We look at 10 point defects in crystals that contain oxygen in this table. The gap between filled and empty levels, maximum shift of a host atom, defect formation energy and outward shift of the neighbours were calculated with PBE, using GPAW 26.7.0.

| crystal | crystal structure | defect | gap between filled and empty levels (eV) | max. shift of a host atom (Å) | defect formation energy (eV) | mean outward shift of neighbours (Å) |
|---|---|---|---|---|---|---|
| Zr2HfTiO8 | I-42m | Ti-on-Zr antisite, cell of 24 atoms | 3.114 | 0.2 | 1.48 | -0.17 |
| ScIn3O6 | R3 | Sc-on-In antisite (site 2 of 3), cell of 30 atoms | 2.286 | 0.1 | -4.95 | -0.06 |
| BaZnBO3F | P-6 | B vacancy, cell of 27 atoms | 0.662 | 1.2 | 9.22 | -0.19 |
| MgZnO2 | Pmn2_1 | Zn-on-Mg antisite, cell of 32 atoms | 1.694 | 0.0 | 2.39 | 0.02 |
| Zn4SO3 | P-43m | O vacancy, cell of 31 atoms | 0.885 | 0.1 | 3.71 | -0.07 |
| HfTiO4 | P2_1/m | Ti vacancy, cell of 23 atoms | 0.811 | 1.1 | 12.01 | -0.05 |
| SiGe2SnO8 | Cmm2 | Sn-on-Ge antisite (site 1 of 2), cell of 24 atoms | 1.696 | 0.1 | 0.43 | 0.09 |
| La5YO9 | P3m1 | La vacancy (site 5 of 5), cell of 44 atoms | 0.000 | 0.7 | 11.83 | 0.35 |
| NaScO2 | R-3m | Na vacancy, cell of 27 atoms | 0.000 | 0.1 | 3.79 | 0.07 |
| GeSnO4 | Pmn2_1 | O vacancy (next to 3 Ge), cell of 23 atoms | 0.130 | 0.1 | 4.17 | 0.01 |

The gap between filled and empty levels and the defect formation energy mostly move in opposite directions here. Where the gap between filled and empty levels is larger, the defect formation energy is usually lower. Take the Ti vacancy in HfTiO4 and the Na vacancy in NaScO2. The gap between filled and empty levels of the Ti vacancy in HfTiO4 is larger, 0.811 eV against 0.000 eV. But its defect formation energy is higher, 12.01 eV against 3.79 eV. The Ti vacancy in HfTiO4 has the highest defect formation energy in the table, at 12.01 eV. The Sc-on-In antisite in ScIn3O6 has the lowest defect formation energy, at -4.95 eV. All defects here are neutral, and their energies refer to atoms exchanged with the pure elements.